Computed density, formation energy and volume per atom across crystals that contain carbon

We calculate density, formation energy and volume per atom for 8 crystals that contain carbon with MS1, using VASP, and list them below. The mean atomic mass is not a calculated result. It follows from the formula.

| crystal | structure | density (g/cm³) | mean atomic mass (u) | formation energy (eV/atom) | volume per atom (Å³) |
|---|---|---|---|---|---|
| TiTaCN | P-6m2 | 9.854 | 63.7 | -0.708 | 10.736 |
| ZrTaC2 | P-3m1 | 10.274 | 74.0 | -0.714 | 11.968 |
| PdCN2 | P6_3/mmc | 5.351 | 36.6 | 0.529 | 11.361 |
| TaWCN | P-6m2 | 15.246 | 97.7 | -0.405 | 10.642 |
| ZrNbC2 | P-3m1 | 7.164 | 52.0 | -0.715 | 12.062 |
| Hf3C2 | P4/mbm | 13.939 | 111.9 | -0.301 | 13.330 |
| TaNbCN | P-6m2 | 11.222 | 75.0 | -0.637 | 11.094 |
| Si9C | I-4 | 2.481 | 26.5 | 0.071 | 17.720 |

As a rule, where the density is higher, the mean atomic mass is higher too. Exceptions exist, among them TaWCN and Hf3C2. The density of TaWCN is higher (15.246 g/cm³ versus 13.939 g/cm³), while its mean atomic mass is lower (97.7 u versus 111.9 u). Density is mean atomic mass over volume per atom. The atoms of Hf3C2 are heavier than those of TaWCN, but they also take up more room, 13.330 Å³ against 10.642 Å³. That is why Hf3C2 ends up less dense.